Listed here are 8 elemental crystals with their density, bulk modulus and longitudinal speed of sound, as calculated with PBEsol in ABINIT 10.8.3.

```
crystal  structure  density (g/cm³)  bulk modulus (GPa)  longitudinal speed of sound (km/s)
Se          P3_121            5.470                  29                                 3.2
Se          P3_221            5.474                  29                                 3.2
Te          P3_221            6.640                  39                                 3.3
Al             hcp            2.753                  80                                 6.3
Si        P6_3/mmc            2.331                  93                                 8.7
Si         diamond            2.329                  94                                 8.7
Mo             bcc           10.373                 281                                 6.6
Ir             fcc           22.674                 391                                 5.6
```

On the whole, the longitudinal speed of sound is higher where the bulk modulus is higher. Compare Ir and Si (P6_3/mmc). Although the bulk modulus of Ir (391 GPa) is higher than that of Si (P6_3/mmc) (93 GPa), the longitudinal speed of sound of Ir (5.6 km/s) is lower than that of Si (P6_3/mmc) (8.7 km/s).